The table below lists the change in volume per atom and distance to the site's neighbours of 13 point defects in crystals that contain phosphorus, all calculated with PET-OMat-S in UPET.

```
crystal     crystal structure                                                               defect  change in volume (%)  mean distance to neighbours (Å)
Na2PS3                   C2/m                                           Ba-doped, cell of 36 atoms                   3.6                            3.122
Li2ZnCdP2               P-4m2                                                               25% Pb                  16.1                            2.800
In8As5P3                   P2                                                             12.5% Sn                   1.3                            2.680
Al3Sb2P                 I-4m2                                           Se-doped, cell of 30 atoms                   1.1                            2.657
Ga7Sb3P4                   Cm                                           Sn-doped, cell of 28 atoms                  -0.1                            2.626
AlGaAsP                    Pm                                           Sb-doped, cell of 48 atoms                   1.5                            2.615
MgSiP2                  I-42d                                           In-doped, cell of 40 atoms                   0.3                            2.597
GaIn5P6                  P3m1                                                               20% Sn                   1.5                            2.567
LiZnP            half-Heusler                                           Mg-doped, cell of 48 atoms                   0.9                            2.518
Al3Ga3AsP5               Pmm2                                            S-doped, cell of 24 atoms                   0.1                            2.477
Al4Sb3P                 P-43m                                           Ge-doped, cell of 32 atoms                  -1.1                            2.477
Al2AsP                    R3m  S-doped, +1.5% biaxial strain in the (0001) plane, cell of 28 atoms                  -0.5                            2.465
AlInP2                   P3m1                                           Si-doped, cell of 36 atoms                  -0.5                            2.336
```

Sorting the crystals by change in volume per atom reveals a general tendency for the distance to the site's neighbours to be larger where the change in volume per atom is larger. The trend does not hold for every pair. For GaIn5P6 with 20% Sn the change in volume per atom is 1.5 %, larger than the -0.1 % of Sn-doped Ga7Sb3P4, but the distance to the site's neighbours of GaIn5P6 with 20% Sn is 2.567 Å, which is smaller than the 2.626 Å found for Sn-doped Ga7Sb3P4. The two ends of the range in change in volume per atom are marked by Li2ZnCdP2 with 25% Pb, with 16.1 %, and by Ge-doped Al4Sb3P, with -1.1 %.